# Rhenium-doped crystals: distance to the site's neighbours, density of states near the Fermi level, change in volume per atom and substitution energy

For 11 rhenium-doped crystals we calculated the distance to the site's neighbours, density of states near the Fermi level, change in volume per atom and substitution energy with r2SCAN, using the unnamed code, and the results are collected in the following table.

| crystal | crystal structure | defect | mean distance to neighbours (Å) | DOS within 0.4 eV of the Fermi level (states/eV per atom) | change in volume (%) | substitution energy (eV) |
|---|---|---|---|---|---|---|
| HfN | rock salt | Re-doped, cell of 32 atoms | 2.27 | 0.3 | −0.869 | 4.9 |
| NbN | WC type | Re-doped, cell of 36 atoms | 2.19 | 0.1 | −0.624 | 3.2 |
| Nb3W | Pmmm | Re-doped, −0.8% biaxial strain in the (100) plane, cell of 32 atoms | 2.78 | 0.9 | −0.574 | −0.9 |
| HfW2 | cubic Laves | Re-doped, cell of 24 atoms | 2.67 | 0.4 | −0.465 | −0.6 |
| PtSi | Pnma | Re-doped, cell of 32 atoms | 2.65 | 0.2 | −0.407 | 0.6 |
| Pd | fcc | Re-doped, cell of 27 atoms | 2.71 | 1.5 | −0.239 | −0.1 |
| MoP | WC type | Re-doped, cell of 36 atoms | 2.44 | 0.4 | −0.231 | 0.8 |
| MnAl12 | Im-3 | Re-doped, cell of 52 atoms | 2.69 | 0.3 | 0.724 | −1.0 |
| WN | WC type | Re-doped, cell of 36 atoms | 2.38 | 0.4 | 1.087 | 0.7 |
| Ni | fcc | Re-doped, cell of 27 atoms | 2.47 | 1.2 | 1.483 | 0.5 |
| Mn2Al | I4/mmm | Re-doped, cell of 27 atoms | 2.48 | 0.8 | 1.747 | −0.2 |

As a rule of thumb for this table, the substitution energy is lower in crystals whose distance to the site's neighbours is larger. Not every pair fits. Re-doped Pd has a distance to the site's neighbours of 2.71 Å and Re-doped HfW2 one of 2.67 Å, so the distance to the site's neighbours of Re-doped Pd is larger, but the substitution energy of Re-doped Pd is higher: −0.1 eV, compared with −0.6 eV for Re-doped HfW2. We treat the defects as neutral and take their energies relative to the pure elements, with which the atoms are exchanged.